# Calculated mean nearest-neighbour distance, bulk modulus, Young's modulus and Poisson's ratio for crystals of two elements

For 10 crystals of two elements, the table gives the mean nearest-neighbour distance, bulk modulus, Young's modulus and Poisson's ratio as calculated with PBE+D3(BJ) in GPAW 26.7.0.

```
crystal    structure  mean nearest-neighbour distance (Å)  bulk modulus (GPa)  Young's modulus (GPa)  Poisson's ratio
BaCl2      CdI2 type                               3.0795                  15                     16            0.322
KBr        rock salt                               3.2750                  16                     21            0.278
HfTe2         P6_3mc                               2.8696                  30                     49            0.230
ZnTe     zinc blende                               2.6298                  50                     61            0.298
GeS2            Pa-3                               2.4410                  87                     62            0.378
LiCl       rock salt                               2.5168                  40                     65            0.224
HfS2       CdI2 type                               2.5413                  40                     70            0.211
ZnSe2           Pa-3                               2.4644                  67                     82            0.298
ZnO         P4_2/mnm                               1.9526                 126                     88            0.383
ZnSe       rock salt                               2.6400                  82                    104            0.288
```

A higher bulk modulus tends to go with a smaller mean nearest-neighbour distance. Compare ZnSe and LiCl: the bulk modulus of ZnSe is higher (82 GPa against 40 GPa), but its mean nearest-neighbour distance is larger (2.6400 Å against 2.5168 Å). KBr has the largest mean nearest-neighbour distance in the table, 3.2750 Å, and ZnO the smallest mean nearest-neighbour distance, 1.9526 Å.